The following table contains the calculated elastic constant C13, minimum optical phonon frequency and bulk modulus for 15 crystals that contain silicon. All values were obtained with PET-OMat-S in UPET.

| crystal | C13 (GPa) | min. optical phonon at Γ (cm⁻¹) | bulk modulus (GPa) |
|---|---|---|---|
| NiPtSi (P6_3/mmc) | 184.57 | −127.97 | 201 |
| ZrPdSi2 (P4/mmm) | 100.28 | 20.05 | 135 |
| Si9Pb (I-4) | 52.43 | 101.68 | 77 |
| HfVSiC (R3m) | 125.53 | 151.35 | 163 |
| NiPtRuSi6 (P3m1) | 129.22 | 56.42 | 147 |
| Si7GeC8 (R3m) | 50.40 | 96.29 | 203 |
| Co3RuSi8 (R-3m) | 125.69 | 85.48 | 159 |
| MnCuAgSiTe4 (I-4) | 37.34 | 42.22 | 45 |
| CoPdRuSi6 (I4mm) | 136.24 | 94.02 | 144 |
| Cd2SiSnP4 (I-4) | 50.06 | 61.31 | 63 |
| CoPtSi4 (P4/mmm) | 129.84 | 120.50 | 151 |
| CoPdSi4 (P4/mmm) | 111.43 | 127.91 | 132 |
| HfNbSi2 (R-3m) | 114.16 | 129.59 | 130 |
| Si3P4 (P6_3/m) | 49.41 | −113.50 | 76 |
| ZrCo6Si2Ge4 (P-6m2) | 96.19 | −79.42 | 178 |

The highest minimum optical phonon frequency in the set belonged to HfVSiC, at 151.35 cm⁻¹, while NiPtSi had the lowest minimum optical phonon frequency, at −127.97 cm⁻¹. The data gave no indication that the minimum optical phonon frequency and the elastic constant C13 were related.

Any negative phonon frequency in the table corresponds to an imaginary mode. For the structures concerned, this meant that they were not stable in the form studied.